Each row is one of 20 point defects in crystals that contain oxygen, and the columns give the maximum atomic spin moment and maximum gap near the Fermi level. The numbers are calculated, using PBE0 as implemented in VASP. These calculations use structures that were relaxed with a different method, PBEsol.

| crystal | crystal structure | defect | max. spin moment of an atom (μB) | max. gap near the Fermi level (eV) |
|---|---|---|---|---|
| Sr3PbO | Pm-3m | Pb vacancy, cell of 39 atoms | 0.024 | 0.758 |
| BaSrTi2O6 | Amm2 | 16.7% N | 0.583 | 1.058 |
| ZnO | wurtzite | 12.5% N | 0.432 | 1.520 |
| RbAgO | I4/mmm | Pb-doped, cell of 36 atoms | 0.210 | 1.762 |
| ScGaCu2O4 | P-3m1 | Ga vacancy, cell of 31 atoms | 0.268 | 1.926 |
| MnO | R-3m | Mn vacancy, −3.6% biaxial strain in the (0001) plane, cell of 27 atoms | 4.501 | 2.262 |
| Ba3Hf2SnO9 | P4/mmm | 5.56% N | 0.658 | 2.526 |
| TiO2 | P4_2/mnm | P-doped, cell of 24 atoms | 0.377 | 2.557 |
| SiO2 | P3_121 | 16.7% Sb | 0.240 | 2.581 |
| Li2H2SeO5 | P2_1 | 12.5% Hg | 0.470 | 2.662 |
| Sc2O3 | R-3c | 25% Sn | 0.362 | 2.663 |
| Zn2Al3GaO8 | Cm | Zn vacancy (site 1 of 2), cell of 27 atoms | 0.545 | 2.876 |
| TiSi3O8 | Immm | F-doped, cell of 36 atoms | 0.558 | 3.001 |
| Lu2O3 | P-3m1 | Pb-doped, −1.5% biaxial strain in the (0001) plane, cell of 30 atoms | 0.287 | 3.234 |
| ScFeBi2O6 | R3 | Fe-on-Bi antisite (site 2 of 2), cell of 30 atoms | 4.209 | 3.509 |
| ZnCr2O4 | spinel | O vacancy, cell of 27 atoms | 2.950 | 3.930 |
| KLaO2 | R-3m | Ba-doped, cell of 28 atoms | 0.127 | 4.981 |
| LaLuO3 | P3m1 | 11.1% Hf | 0.082 | 5.030 |
| Y2Si2O7 | C2/m | 25% Al | 0.556 | 5.412 |
| Ba2SrP2O8 | R-3m | Ba vacancy, cell of 25 atoms | 0.311 | 5.673 |

The maximum atomic spin moment spans from 0.024 μB for the Pb vacancy in Sr3PbO up to 4.501 μB for the Mn vacancy in MnO. In this table there is no clear connection between the maximum atomic spin moment and the maximum gap near the Fermi level. F-doped TiSi3O8 (0.558 μB) and Y2Si2O7 with 25% Al (0.556 μB) are close in maximum atomic spin moment. In maximum gap near the Fermi level they are clearly apart, at 3.001 eV and 5.412 eV.